### Calculated volume per atom and minimum optical phonon frequency of crystals of two elements

Table contents: volume per atom and minimum optical phonon frequency of 9 crystals of two elements, from r2SCAN calculations performed with GPAW. Unlike the other columns, the mean atomic mass follows from the chemical formula rather than from calculation.

| crystal | structure | volume per atom (Å³) | mean atomic mass (u) | min. optical phonon at Γ (cm⁻¹) |
|---|---|---|---|---|
| BaGa5 | P6/mmm | 22.57 | 81 | 60 |
| Na3Hg | Fm-3m | 27.85 | 67 | 63 |
| PtRu | P4/mmm | 14.43 | 148 | 155 |
| NaZn2 | P6/mmm | 18.55 | 51 | 86 |
| RuP2 | Pnnm | 14.62 | 54 | 196 |
| NiP2 | C2/c | 14.74 | 40 | 120 |
| CdPd2 | cubic Laves | 17.23 | 108 | -54 |
| PtP2 | C2/c | 16.95 | 86 | 103 |
| WSi2 | P6_422 | 13.40 | 80 | 160 |

RuP2 has the highest minimum optical phonon frequency in the table (196 cm⁻¹), and CdPd2 has the lowest minimum optical phonon frequency (-54 cm⁻¹). A higher minimum optical phonon frequency is mostly accompanied by a smaller volume per atom. For Na3Hg and CdPd2 the trend does not hold: Na3Hg has the higher minimum optical phonon frequency (63 cm⁻¹, -54 cm⁻¹ for CdPd2), and its volume per atom of 27.85 Å³ is larger than the 17.23 Å³ of CdPd2.

In the table, imaginary phonon frequencies are given as negative values. Their presence shows that the structure is not stable in this configuration.